Calculations with PBEsol in GPAW provide the gap between filled and empty levels and defect formation energy of the 8 point defects in crystals that contain phosphorus compiled below.

| crystal | crystal structure | defect | gap between filled and empty levels (eV) | defect formation energy (eV) |
|---|---|---|---|---|
| Al4SbAs2P | Pmm2 | P-on-Sb antisite, cell of 32 atoms | 0.9 | −0.9 |
| Al3In3AsP5 | P3m1 | In-on-Al antisite (site 3 of 3), cell of 36 atoms | 0.8 | 0.5 |
| Al3In2P5 | Imm2 | In-on-Al antisite (site 1 of 2), cell of 30 atoms | 1.5 | 0.8 |
| In2AsP | Pm | As-on-In antisite (site 6 of 6), cell of 24 atoms | 0.0 | 1.6 |
| K4ZnP2 | R-3m | Zn vacancy, +1% biaxial strain in the (0001) plane, cell of 27 atoms | 0.1 | 1.8 |
| B12AsP | R3m | B-on-P antisite, cell of 56 atoms | 0.0 | 4.3 |
| Al2InAsP2 | P3m1 | Al vacancy (next to 1 As and 3 P), cell of 23 atoms | 0.0 | 4.5 |
| TaNb3P4 | Cm | Nb vacancy (site 1 of 3), cell of 23 atoms | 0.0 | 4.9 |

Across the table, defect formation energy and gap between filled and empty levels tend to run in opposite directions: crystals with a higher defect formation energy mostly have a smaller gap between filled and empty levels. The In-on-Al antisite in Al3In2P5 and the P-on-Sb antisite in Al4SbAs2P depart from this tendency. The In-on-Al antisite in Al3In2P5 has the higher defect formation energy (0.8 eV against −0.9 eV), yet its gap between filled and empty levels (1.5 eV) is larger than that of the P-on-Sb antisite in Al4SbAs2P (0.9 eV). The defects considered carry no charge, and the energies refer to exchange of atoms with the pure elements.